This table collects calculated band gaps for 9 crystals that contain calcium. The method throughout is PBE0, and the program is VASP. All structures were first relaxed with r2SCAN. Only then were the listed properties calculated, with a different method. The mean atomic mass is not a result of the calculations. It follows directly from the chemical formula.

| crystal | structure | band gap (eV) | mean atomic mass (u) |
|---|---|---|---|
| Ca6SiSnO2 | P4/mmm | 1.00 | 41.9 |
| Ca12Si3SnO4 | Im-3m | 1.05 | 37.4 |
| Ca5Ga2As6 | Pbam | 1.47 | 60.7 |
| Ca2TaBiO6 | P2_1/c | 1.71 | 56.6 |
| CaTi2PbO6 | I-42m | 3.78 | 43.9 |
| Ca3HfTiO7 | I4mm | 3.93 | 38.2 |
| BaCaTi2O6 | Fm-3m | 3.99 | 36.9 |
| BaCaHf2O6 | P4/mmm | 5.96 | 63.0 |
| CaO | rock salt | 6.04 | 28.0 |

The band gap does not follow the mean atomic mass in any clear way across the crystals listed.